# Calculated density, lattice parameter a and formation energy for crystals of space group Fmm2

Below are density, lattice parameter a and formation energy of 7 crystals of space group Fmm2. All values were calculated with SevenNet-0+D3(BJ) in SevenNet.

```
crystal        density (g/cm³)  a (Å)  formation energy (eV/atom)
Cu2WP2Cl2                 4.81   7.50                       −0.07
InB6N7                    3.23   6.72                       −0.93
Rb2Ti2Cu2PN3              4.15   7.62                       −0.49
Ga4GeSb2Te                5.40   8.69                       −0.10
Ca12Bi2Sb3PO3             4.32   6.56                       −1.69
Ca12BiSb3P2O3             3.85   6.50                       −1.71
Li3PSe2S2                 2.81   8.07                       −0.89
```

The largest lattice parameter a belongs to Ga4GeSb2Te (8.69 Å), the smallest lattice parameter a to Ca12BiSb3P2O3 (6.50 Å). Lattice parameter a tends to be larger where formation energy is higher. Cu2WP2Cl2 and Li3PSe2S2 go against this: Cu2WP2Cl2 has the higher formation energy (−0.07 eV/atom against −0.89 eV/atom) but the smaller lattice parameter a (7.50 Å against 8.07 Å).